**Calculated volume per atom and formation energy for crystals that contain silicon**

Listed below are 14 crystals that contain silicon with their volume per atom and formation energy, all calculated in UPET 0.3.1 with PET-OMAD-S.

| crystal | volume per atom (Å³) | formation energy (eV/atom) |
|---|---|---|
| Si9Pb (C2) | 16.6 | 0.2833 |
| Si2Ge3Pb (I-4m2) | 24.3 | 0.1553 |
| Si5Ge (Imm2) | 20.4 | 0.0038 |
| Cu4SiGe (Imma) | 12.9 | −0.0088 |
| HfSi5C6 (P3m1) | 11.2 | −0.1492 |
| VW2Si3Ge3 (Cm) | 13.9 | −0.2703 |
| MgSiP2 (R-3m) | 16.3 | −0.2822 |
| AlAgSiTeSe3 (P1) | 25.3 | −0.4209 |
| WMoSi4 (P2) | 13.3 | −0.4830 |
| ZrTaWMoSi8 (P2) | 14.2 | −0.5006 |
| TiTaSi4 (P2/c) | 14.1 | −0.6339 |
| ZrHf4Ta5Si6 (P3) | 16.9 | −0.6856 |
| ZrSi2N4 (R3m) | 10.2 | −1.0489 |
| Zr2Hf2Si4SeS3 (I4mm) | 16.7 | −1.2557 |

The largest volume per atom is found for AlAgSiTeSe3 and the smallest for ZrSi2N4, with 25.3 Å³ and 10.2 Å³. The formation energy and the volume per atom vary here without a clear connection.